Effective electron mass and band gap of crystals that contain sulfur, calculated values

Calculations with PBE+D3(BJ) in VASP supply the effective electron mass and band gap of the 11 crystals that contain sulfur shown below.

| crystal | structure | electron mass (mₑ) | band gap (eV) |
|---|---|---|---|
| Ga3InSe2S2 | Pm | 0.141 | 1.0 |
| In6Te3Se2S | Cm | 0.157 | 0.6 |
| Bi4S3O3 | C2 | 0.266 | 0.6 |
| Bi4S4Br3Cl | Pm | 0.412 | 1.9 |
| ZrHf3Se4S4 | Pm | 0.444 | 0.4 |
| Al4TeSe2S | P3 | 0.493 | 1.1 |
| GeSeS | Ima2 | 0.499 | 1.1 |
| AgSO3F | C2/m | 0.563 | 2.7 |
| ZrSn4S10 | P-3m1 | 0.589 | 0.9 |
| ZrSn2SeS5 | P3m1 | 0.615 | 0.6 |
| Li2NbPS6 | R3 | 1.354 | 0.7 |

The values of the effective electron mass and those of the band gap vary independently of one another, as far as this table shows.